# Calculated outward shift of the neighbours, maximum shift of a host atom and density of states near the Fermi level for point defects in crystals that contain niobium

For 10 point defects in crystals that contain niobium the outward shift of the neighbours, maximum shift of a host atom and density of states near the Fermi level were computed with GFN1-xTB, using tblite 0.8.0, and the results are listed below.

| crystal | crystal structure | defect | mean outward shift of neighbours (Å) | max. shift of a host atom (Å) | DOS within 0.4 eV of the Fermi level (states/eV per atom) |
|---|---|---|---|---|---|
| Nb5Se4 | I4/m | Nb vacancy (12-fold site), cell of 26 atoms | -0.04 | 0.219 | 1.39 |
| NbSe2 | – | Se vacancy, sheet, cell of 35 atoms | 0.41 | 1.446 | 1.03 |
| NbS2 | – | S-on-Nb antisite, sheet, cell of 36 atoms | 0.04 | 0.166 | 0.77 |
| NbSi3C4 | P3m1 | C vacancy (site 1 of 4), cell of 31 atoms | 0.00 | 0.054 | 0.56 |
| NbWS4 | – | W-on-Nb antisite, sheet, cell of 36 atoms | -0.02 | 0.060 | 0.51 |
| NbW2S6 | – | S vacancy (next to 2 Nb and 1 W), sheet, cell of 26 atoms | -0.11 | 0.206 | 0.45 |
| NbW2Se3S3 | – | Se vacancy (next to 3 W), sheet, cell of 26 atoms | -0.10 | 0.224 | 0.42 |
| NbW2MoS8 | Pmm2 | S vacancy (next to 2 Mo and 1 W), cell of 23 atoms | -0.09 | 0.142 | 0.35 |
| NbMo3Se3S5 | P3m1 | Se vacancy (site 1 of 3), cell of 35 atoms | -0.16 | 0.201 | 0.33 |
| NbMo3S8 | Pmm2 | S vacancy (site 3 of 4), cell of 23 atoms | -0.14 | 0.187 | 0.24 |

Crystals with a larger outward shift of the neighbours tend to have a higher density of states near the Fermi level as well, though this is a tendency rather than a strict rule. An example that does not fit is the S-on-Nb antisite in NbS2 against the Nb vacancy in Nb5Se4: 0.04 Å against -0.04 Å in outward shift of the neighbours, but 0.77 states/eV per atom against 1.39 states/eV per atom in density of states near the Fermi level, so the density of states near the Fermi level of the S-on-Nb antisite in NbS2 is lower. Likewise, the S vacancy in NbW2MoS8 has a larger outward shift of the neighbours than the S vacancy in NbW2S6 (-0.09 Å and -0.11 Å), while the density of states near the Fermi level of the S vacancy in NbW2MoS8, 0.35 states/eV per atom, is lower than the 0.45 states/eV per atom found for the S vacancy in NbW2S6. The highest density of states near the Fermi level in the table belongs to the Nb vacancy in Nb5Se4 (1.39 states/eV per atom), and the lowest to the S vacancy in NbMo3S8 (0.24 states/eV per atom). The 7 crystals that contain sulfur have a mean density of states near the Fermi level of 0.44 states/eV per atom, while the rest average 0.99 states/eV per atom.